## Crystals that contain arsenic: bulk modulus, maximum zone-centre phonon frequency without LO shift, elastic constant C44 and elastic constant C33

We calculate the bulk modulus, maximum zone-centre phonon frequency without LO shift, elastic constant C44 and elastic constant C33 of 10 crystals that contain arsenic with PBE, using VASP 6.6.1, and collect the results in the table below.

```json
[
  {"crystal": "Li3As", "structure": "P6/mmm", "bulk modulus (GPa)": 25.71, "max. phonon at Γ, no LO shift (cm⁻¹)": 497.3, "C44 (GPa)": 2, "C33 (GPa)": 73},
  {"crystal": "Sb7As", "structure": "R3m", "bulk modulus (GPa)": 34.35, "max. phonon at Γ, no LO shift (cm⁻¹)": 170.7, "C44 (GPa)": 25, "C33 (GPa)": 34},
  {"crystal": "LiBeAs", "structure": "P4/nmm", "bulk modulus (GPa)": 54.55, "max. phonon at Γ, no LO shift (cm⁻¹)": 554.3, "C44 (GPa)": 35, "C33 (GPa)": 95},
  {"crystal": "Al3In2As3P2", "structure": "R3m", "bulk modulus (GPa)": 63.75, "max. phonon at Γ, no LO shift (cm⁻¹)": 422.7, "C44 (GPa)": 31, "C33 (GPa)": 128},
  {"crystal": "Ga3AsP2", "structure": "P3m1", "bulk modulus (GPa)": 70.50, "max. phonon at Γ, no LO shift (cm⁻¹)": 354.2, "C44 (GPa)": 42, "C33 (GPa)": 151},
  {"crystal": "Ga7As2P5", "structure": "R3m", "bulk modulus (GPa)": 71.92, "max. phonon at Γ, no LO shift (cm⁻¹)": 369.6, "C44 (GPa)": 43, "C33 (GPa)": 153},
  {"crystal": "TaPbAsO6", "structure": "P312", "bulk modulus (GPa)": 101.65, "max. phonon at Γ, no LO shift (cm⁻¹)": 725.5, "C44 (GPa)": 35, "C33 (GPa)": 108},
  {"crystal": "CaNbAsO6", "structure": "P312", "bulk modulus (GPa)": 104.34, "max. phonon at Γ, no LO shift (cm⁻¹)": 709.5, "C44 (GPa)": 38, "C33 (GPa)": 113},
  {"crystal": "CdAs2O6", "structure": "P-31m", "bulk modulus (GPa)": 129.11, "max. phonon at Γ, no LO shift (cm⁻¹)": 701.2, "C44 (GPa)": 36, "C33 (GPa)": 152},
  {"crystal": "Li2TaAsO6", "structure": "P4/m", "bulk modulus (GPa)": 163.07, "max. phonon at Γ, no LO shift (cm⁻¹)": 851.9, "C44 (GPa)": 90, "C33 (GPa)": 432}
]
```

For maximum zone-centre phonon frequency without LO shift, the values run between 170.7 cm⁻¹ for Sb7As and 851.9 cm⁻¹ for Li2TaAsO6. The table shows a tendency for bulk modulus and maximum zone-centre phonon frequency without LO shift to rise together. Compare Ga3AsP2 with Li3As: Ga3AsP2 has the higher bulk modulus, 70.50 GPa against 25.71 GPa, while its maximum zone-centre phonon frequency without LO shift of 354.2 cm⁻¹ is lower than the 497.3 cm⁻¹ of Li3As. The tendency also fails for Ga7As2P5 and LiBeAs. Ga7As2P5 reaches a higher bulk modulus than LiBeAs, 71.92 GPa against 54.55 GPa, and still ends up with a lower maximum zone-centre phonon frequency without LO shift: 369.6 cm⁻¹ compared with 554.3 cm⁻¹. Averaging the maximum zone-centre phonon frequency without LO shift gives 747.0 cm⁻¹ over the 4 crystals that contain oxygen and 394.8 cm⁻¹ over the others.